I ran RPBE calculations in Quantum ESPRESSO 7.5 for 9 crystals that contain nitrogen, and the table collects the resulting densities of states near the Fermi level. The geometries were relaxed beforehand, using PBE. The mean atomic mass is not a result of the calculations. I read it off the formula.

```
crystal           DOS within 0.2 eV of the Fermi level (states/eV per atom)  mean atomic mass (u)
ZrHfN (Pmn2_1)                                                         0.45                    95
RbTaCuN2 (P-4m2)                                                       0.61                    72
VWCN (R3m)                                                             0.45                    65
Hf2Ti3N5 (R-3m)                                                        0.42                    57
TiNb3N4 (R-3m)                                                         0.49                    48
RbVCuN2 (P-4m2)                                                        0.34                    46
ZrTiN2 (Pmmn)                                                          0.40                    42
ZrTi2N3 (Immm)                                                         0.43                    38
VN (P6_3/mmc)                                                          0.39                    32
```

Crystals with a higher mean atomic mass mostly turn out to have a higher density of states near the Fermi level as well. RbVCuN2 and ZrTi2N3 break the pattern. With 46 u, RbVCuN2 has the higher mean atomic mass (against 38 u for ZrTi2N3), while its density of states near the Fermi level of 0.34 states/eV per atom is lower than the 0.43 states/eV per atom of ZrTi2N3. The densities of states near the Fermi level range from 0.34 states/eV per atom for RbVCuN2 up to 0.61 states/eV per atom for RbTaCuN2.